# Results for crystals that contain germanium: mean nearest-neighbour distance and minimum optical phonon frequency

The table lists mean nearest-neighbour distance and minimum optical phonon frequency for 8 crystals that contain germanium, calculated with PBE in GPAW 26.7.0.

```
crystal   structure  mean nearest-neighbour distance (Å)  min. optical phonon at Γ (cm⁻¹)
PtGe          P2_13                               2.5964                             40.3
Si3Ge           R3m                               2.3835                             94.7
SiGe2Pb       P-4m2                               2.5474                             51.5
Ge3C             Cm                               2.1559                             57.2
GeSnO3         Amm2                               1.9831                           -219.2
Si3GeSn2       P3m1                               2.4609                             49.6
ZrSiGe2        Amm2                               2.5433                             68.8
Si7Ge          Cmm2                               2.3721                            102.9
```

Sorting the entries by mean nearest-neighbour distance does not produce any clear trend in minimum optical phonon frequency. Of all entries, PtGe shows the largest mean nearest-neighbour distance (2.5964 Å) and GeSnO3 the smallest (1.9831 Å). Phonon frequencies below zero in this table are imaginary frequencies. They show that the structure is unstable in this form.